Calculations with PW91 in FLEUR give the band gaps for the 8 crystals that contain oxygen in the table below. The atomic positions and cell shapes come from an earlier relaxation with PBE. We include the mean atomic mass for reference. It comes from the chemical formula, not from the calculations.

| crystal | mean atomic mass (u) | band gap (eV) |
|---|---|---|
| BaTiO3 (Amm2) | 46.6 | 2.373 |
| MnCoO2 (I4_1/amd) | 36.5 | 0.000 |
| MnNiO2 (I4_1/amd) | 36.4 | 0.000 |
| TiNbPb2O6 (P4/mmm) | 65.1 | 0.000 |
| AlInO3 (R3c) | 38.0 | 2.291 |
| CoPdO2 (R-3m) | 49.3 | 0.000 |
| PbZrO3 (cubic perovskite) | 69.3 | 2.338 |
| TiO2 (Pnma) | 26.6 | 2.951 |

If we sort the crystals by mean atomic mass, their band gap follows no clear pattern. Band gaps calculated with PW91 are usually smaller than measured ones.